# Mean nearest-neighbour distance and density of states near the Fermi level for a set of single layers that contain sulfur

For 19 single layers that contain sulfur I computed the mean nearest-neighbour distance and density of states near the Fermi level with r2SCAN in VASP, and the results are collected in the table below.

```
crystal       mean nearest-neighbour distance (Å)  DOS within 0.2 eV of the Fermi level (states/eV per atom)
Nb2PdSe3S3                                 2.4450                                                       0.15
Ge2SnTeSe3S2                               2.5387                                                       0.20
WSO6                                       1.6427                                                       0.21
TaMo3S8                                    2.4120                                                       0.24
TiReS4                                     2.3859                                                       0.25
Re2Se3S                                    2.4453                                                       0.26
WSnSeS3                                    2.4638                                                       0.27
TaWTeS3                                    2.4746                                                       0.36
TaWSe2S2                                   2.4645                                                       0.39
TaMoSe2S2                                  2.4678                                                       0.44
HfTaTe2S2                                  2.5994                                                       0.46
TiWSeS3                                    2.4299                                                       0.48
ReWTeS3                                    2.4372                                                       0.50
TaWTe2S2                                   2.5275                                                       0.52
ReMoSeS3                                   2.4058                                                       0.57
Ta2MoS6                                    2.4362                                                       0.59
CrS2                                       2.3532                                                       0.66
Ti2MoS6                                    2.4089                                                       0.73
Re2MoS6                                    2.3885                                                       0.73
```

There is no obvious connection between the density of states near the Fermi level and the mean nearest-neighbour distance across these crystals. Splitting the table, the 6 crystals that contain molybdenum come to a mean density of states near the Fermi level of 0.55 states/eV per atom, and the others to 0.36 states/eV per atom.